Below are maximum atomic spin moment and outward shift of the neighbours for 14 hafnium vacancies. All values come from PBEsol calculations run in the unnamed plane-wave code.

```
crystal	crystal structure	defect	max. spin moment of an atom (μB)	mean outward shift of neighbours (Å)
Hf3NbCo8	R3m	Hf vacancy (next to 12 Co, 1 Hf and 3 Nb), cell of 35 atoms	0.000	-0.072
ZrHfFe4	P-6m2	Hf vacancy, cell of 35 atoms	1.694	-0.038
Hf2Mn	Fd-3m	Hf vacancy (14-fold site), cell of 23 atoms	1.519	0.013
Hf2CrCN2	P3m1	Hf vacancy (next to 3 C and 3 N), cell of 23 atoms	1.890	0.029
Hf2N2O	C2/m	Hf vacancy (next to 4 N and 3 O), cell of 29 atoms	0.270	0.048
Ba3ZrHf2O9	P4/mmm	Hf vacancy, cell of 29 atoms	0.482	0.078
SrHfO3	Pnma	Hf vacancy, cell of 39 atoms	0.427	0.088
HfO2	P4_2/nmc	Hf vacancy, cell of 47 atoms	0.551	0.097
ZrHf3O8	Pmm2	Hf vacancy (site 2 of 2), cell of 23 atoms	0.587	0.139
ZrHf2TiO8	Pm	Hf vacancy (site 1 of 2), cell of 23 atoms	0.701	0.158
HfCdO3	R3c	Hf vacancy, cell of 69 atoms	0.385	0.165
HfSiO4	F-43m	Hf vacancy, cell of 23 atoms	0.607	0.173
HfTiO4	Pc	Hf vacancy, cell of 23 atoms	0.517	0.201
Y2Hf2O7	C2/m	Hf vacancy, cell of 32 atoms	0.785	0.318
```

Compared crystal by crystal, outward shift of the neighbours and maximum atomic spin moment follow no recognizable pattern. The outward shift of the neighbours ranges from -0.072 Å for the Hf vacancy in Hf3NbCo8 to 0.318 Å for the Hf vacancy in Y2Hf2O7. Averaged over the 10 crystals that contain oxygen, the outward shift of the neighbours is 0.146 Å. For the remaining crystals it is -0.017 Å.